The table lists gap between filled and empty levels and maximum atomic spin moment for 9 point defects in crystals that contain hafnium, calculated with vdW-DF-cx in SIESTA 5.4.2. Prior to these runs, each structure was relaxed with PBE.

\begin{tabular}{lrrrr}
\hline
crystal & crystal structure & defect & gap between filled and empty levels (eV) & max. spin moment of an atom (μB) \\
\hline
Cs2HfCl6 & Fm-3m & Se-doped, cell of 36 atoms & 0.0 & 0.8 \\
Zr3HfO8 & Immm & V-doped, cell of 24 atoms & 0.0 & 1.0 \\
HfTiPb2O6 & Pmm2 & 8.33\% F & 0.0 & 0.4 \\
Hf2SiGeO8 & I-4 & Hf vacancy (site 1 of 2), cell of 23 atoms & 0.0 & 0.7 \\
HfSi3O8 & P2 & Si vacancy (site 3 of 3), cell of 23 atoms & 0.0 & 0.5 \\
ZrHfO4 & I-4m2 & Al-doped, cell of 30 atoms & 0.1 & 0.2 \\
HfGeO4 & Cmmm & Ge vacancy, cell of 23 atoms & 0.1 & 1.0 \\
Hf2VAlO8 & I-4 & V-on-Hf antisite (site 1 of 2), cell of 24 atoms & 0.2 & 0.8 \\
HfTiSi2O8 & I-4m2 & P-doped, cell of 36 atoms & 0.4 & 0.7 \\
\hline
\end{tabular}

The gap between filled and empty levels and the maximum atomic spin moment show no clear relation in this table.